**Table of lattice parameter a and lattice parameter b for crystals of space group Cmmm that contain oxygen**

For 7 crystals of space group Cmmm that contain oxygen, the lattice parameter a and lattice parameter b were calculated with r2SCAN-L in VASP 6.6.1 and collected in the table below. The column of mean atomic mass was derived from the chemical formula alone and was not calculated.

```
crystal  mean atomic mass (u)  a (Å)  b (Å)
Si3GeO8                 23.74   5.98   6.03
TiSi3O8                 21.68   6.02   6.12
Si3SnO8                 27.58   6.03   6.22
AlWO4                   45.80   6.35   6.65
LuWO4                   70.47   6.75   6.88
ScWO4                   48.80   6.68   6.96
LaWO4                   64.46   7.15   7.20
```

The largest lattice parameter a in the table belonged to LaWO4 (7.15 Å), the smallest to Si3GeO8 (5.98 Å). Where the lattice parameter a was larger, the lattice parameter b was mostly larger too. LuWO4 and ScWO4 did not fit this. The lattice parameter a of LuWO4 was larger (6.75 Å against 6.68 Å), but its lattice parameter b, 6.88 Å, was smaller than the 6.96 Å of ScWO4. The mean lattice parameter a was 6.01 Å for the 3 crystals that contain silicon and 6.73 Å for the rest.